Here are 15 point defects in crystals that contain carbon. For each one the table gives the change in volume per atom and distance to the site's neighbours. These are calculated values, from MACE-MPA-0 runs in MACE 0.3.16.

| crystal | crystal structure | defect | change in volume (%) | mean distance to neighbours (Å) |
|---|---|---|---|---|
| Si3Ge2C | P3m1 | 5.56% Sb | 1.96 | 2.531 |
| ZrHf7CN7 | Cm | Cl-doped, cell of 32 atoms | 2.66 | 2.464 |
| TaNbCN | P3m1 | Se-doped, cell of 36 atoms | 2.99 | 2.441 |
| Zr2Hf2C3N | R-3m | B-doped, cell of 32 atoms | 0.82 | 2.360 |
| Ti2CN | R-3m | 25% P | 7.11 | 2.300 |
| ZrTa7C8 | P2/m | 12.5% N | -0.60 | 2.279 |
| Nb2SnC | P6_3/mmc | B-doped, cell of 32 atoms | 0.24 | 2.266 |
| TiWCN | P3m1 | 11.1% Zr | 1.57 | 2.260 |
| TiTaNbC3 | P3m1 | Hf-doped, cell of 24 atoms | 1.85 | 2.250 |
| SnC | P6_3mc | 6.25% B | 0.28 | 2.200 |
| TiSiC2 | R3m | Sc-doped, −1% biaxial strain in the (0001) plane, cell of 64 atoms | 0.55 | 2.200 |
| SiC | zinc blende | 6.25% P | 3.35 | 2.187 |
| MnCO3 | R-3c | Ni-doped, cell of 40 atoms | -1.89 | 2.144 |
| CuCSN | R3m | 25% Cd | 7.85 | 2.136 |
| Si3GeSn2C4 | R3m | B-doped, cell of 30 atoms | 0.14 | 1.909 |

These crystals show no clear relation between change in volume per atom and distance to the site's neighbours. 6 crystals in the table contain nitrogen. Their mean change in volume per atom is 3.83 %. The rest average 0.65 %.